### Results on formation energy, volume per atom and minimum optical phonon frequency for crystals of space group P4/mmm that contain nickel

For 13 crystals of space group P4/mmm that contain nickel, formation energy, volume per atom and minimum optical phonon frequency were calculated with the unnamed plane-wave code at the HSE06 level, and the results are collected below. The mean atomic mass is not a calculated result but follows from the formula.

```
crystal	formation energy (eV/atom)	volume per atom (Å³)	mean atomic mass (u)	min. optical phonon at Γ (cm⁻¹)
In4NiPd	-0.374	20.658	104.07	80
Al4Ni3Ag	-0.524	12.830	48.98	103
Ti5Ni3	-0.265	14.229	51.93	69
GaNi5P	-0.483	11.231	56.31	137
Al3Ni2Ru	-0.804	12.291	49.90	130
Ti2NiW	-0.154	14.677	84.57	148
NiPd2Sn	-0.474	14.891	97.56	108
Al3NiCu2	-0.388	12.667	44.46	119
Al4CoNi3	-0.705	11.842	42.87	159
NiAuSn4	-0.088	22.623	121.75	49
NbNi2Rh	-0.390	12.751	78.30	131
In2Ni	-0.161	19.511	96.11	76
Ti2NiMo	-0.237	14.559	62.59	89
```

In general, the formation energy is higher where the volume per atom is larger, with some exceptions. For In4NiPd and Ti2NiW, things go the other way: In4NiPd leads in volume per atom with 20.658 Å³ against 14.677 Å³, but its formation energy is lower, at -0.374 eV/atom compared with -0.154 eV/atom. In the comparison of NiPd2Sn with Ti5Ni3, we found a further exception. Here NiPd2Sn has the larger volume per atom (14.891 Å³ versus 14.229 Å³ for Ti5Ni3), and still its formation energy is lower (-0.474 eV/atom versus -0.265 eV/atom).